We consider 6 crystals that contain lead. Their effective hole mass and minimum direct gap were calculated at the LDA level with Quantum ESPRESSO and are listed in the table. The crystal structures had been relaxed with r2SCAN before these calculations. Unlike the other columns, the mean atomic mass is fixed by the formula and was not calculated.

| crystal | structure | mean atomic mass (u) | hole mass (mₑ) | minimum direct gap (eV) |
|---|---|---|---|---|
| LiPbBO4 | I-4 | 41 | 2.603 | 1.728 |
| Ti4Pb2O9F2 | C2/m | 46 | 2.229 | 2.567 |
| LaTiAlPbO6 | P4_2/mmc | 52 | 0.885 | 2.293 |
| Ba2TiPbO6 | P4/mmm | 63 | 1.226 | 1.188 |
| CsPbI2Br | P4/mmm | 135 | 0.139 | 1.317 |
| Pb5Te2SeS2 | I4mm | 143 | 0.304 | 0.593 |

A larger effective hole mass is mostly accompanied by a lower mean atomic mass in this set, though not in every case. Compared with LaTiAlPbO6, Ba2TiPbO6 has a larger effective hole mass (1.226 mₑ versus 0.885 mₑ) but a mean atomic mass that is higher (63 u versus 52 u), contrary to the general tendency. Among these crystals, LiPbBO4 has the largest effective hole mass, 2.603 mₑ, and CsPbI2Br the smallest, 0.139 mₑ.